This table collects calculated minimum direct gap, effective hole mass and bulk modulus for 8 crystals that contain magnesium. The calculations used LDA and were carried out in Quantum ESPRESSO.

```
crystal     structure  minimum direct gap (eV)  hole mass (mₑ)  bulk modulus (GPa)
MgO         rock salt                     5.04           0.857              172.91
MgGeN2          I-42d                     2.83           0.568              165.43
MgSe        rock salt                     2.59           0.341               69.43
MgTe         wurtzite                     2.43           0.434               38.96
MgHgO2           R-3m                     2.27           1.262              116.43
MgZn2Se3         P3m1                     1.46           0.265               64.36
MgCd2Te2Se       P3m1                     0.76           0.194               46.03
MgHgS2            R3m                     0.62           0.243               63.26
```

- MgO shows the highest bulk modulus in the table (172.91 GPa). The lowest bulk modulus belongs to MgTe (38.96 GPa).
- The bulk modulus mostly increases along with the effective hole mass, with some exceptions.
- MgTe is an exception to this: its effective hole mass is larger than that of MgZn2Se3 (0.434 mₑ against 0.265 mₑ), yet its bulk modulus is lower (38.96 GPa against 64.36 GPa).
- A mean bulk modulus of 59.94 GPa is found for the 3 crystals that contain selenium. The other crystals average 111.40 GPa.